The table below lists the mean nearest-neighbour distance and formation energy of 9 crystals that contain tellurium, calculated with PBE in CP2K. Keep in mind that the mean atomic mass is given by the formula. It is not an output of the calculations.

```
crystal	structure	mean nearest-neighbour distance (Å)	formation energy (eV/atom)	mean atomic mass (u)
CdPb3Te2S2	P4/mmm	3.09	-0.369	131.67
TaNbTe8	P422	2.91	-0.258	129.47
ZnSn2Te3	P-3m1	3.07	-0.288	114.27
Ge2SnTe2Se	Cm	2.83	-0.198	99.69
ZrSnTeS3	P2_1	2.50	-0.676	72.29
Ca4TeSe3	Cm	2.88	-1.690	65.60
Ba2ZnTeO6	Fm-3m	2.21	-1.840	56.36
WTeO6	P2_1/c	1.91	-1.271	50.93
WMoTeO9	Amm2	1.87	-1.380	45.95
```

On the whole, the mean atomic mass rises with the mean nearest-neighbour distance: where the mean nearest-neighbour distance is larger, the mean atomic mass is mostly higher too. Not every pair fits. Take ZnSn2Te3 (mean nearest-neighbour distance 3.07 Å, mean atomic mass 114.27 u) and TaNbTe8 (mean nearest-neighbour distance 2.91 Å, mean atomic mass 129.47 u): ZnSn2Te3 has the larger mean nearest-neighbour distance, yet its mean atomic mass is lower. Compare TaNbTe8 and Ca4TeSe3. Their mean nearest-neighbour distance is almost equal, at 2.91 Å and 2.88 Å, while the mean atomic mass is 129.47 u for TaNbTe8 and 65.60 u for Ca4TeSe3.

These calculations cannot decide whether each crystal can be made in practice, and a few of them exist only on paper.